### Computed surface energy and minimum direct gap for films that contain oxygen

The table below lists the surface energy and minimum direct gap of 11 films that contain oxygen, all calculated with r2SCAN in the unnamed plane-wave code.

```
crystal          crystal structure    film  surface energy (J/m²)  minimum direct gap (eV)
Sr2Ca2Bi2O(100)               Imm2   4.8 Å                   0.61                      0.8
YTaO4(100)                    P2_1  15.3 Å                   1.28                      3.4
In2O3(0001)                   R-3c   9.7 Å                   1.36                      2.0
Na2Be2O3(001)               P2_1/c   4.9 Å                   0.89                      3.7
CdHClO(11-20)               P6_3mc   3.7 Å                   0.38                      4.0
BeO(101)                  P4_2/mnm   4.6 Å                   1.75                      6.0
Sr2TiO4(100)                I4/mmm   7.7 Å                   1.11                      3.1
Ag2SeO4(001)                  Fddd  12.5 Å                   0.37                      1.1
ZrO2(010)                   P2_1/c   5.2 Å                   2.53                      2.7
MgO(110)                 rock salt   6.0 Å                   2.43                      2.6
LaNbO4(101)                 I4_1/a  14.6 Å                   1.03                      4.7
```

ZrO2(010) has the highest surface energy in the table, at 2.53 J/m², and Ag2SeO4(001) has the lowest surface energy, at 0.37 J/m². The minimum direct gap and the surface energy vary largely independently of each other across the table.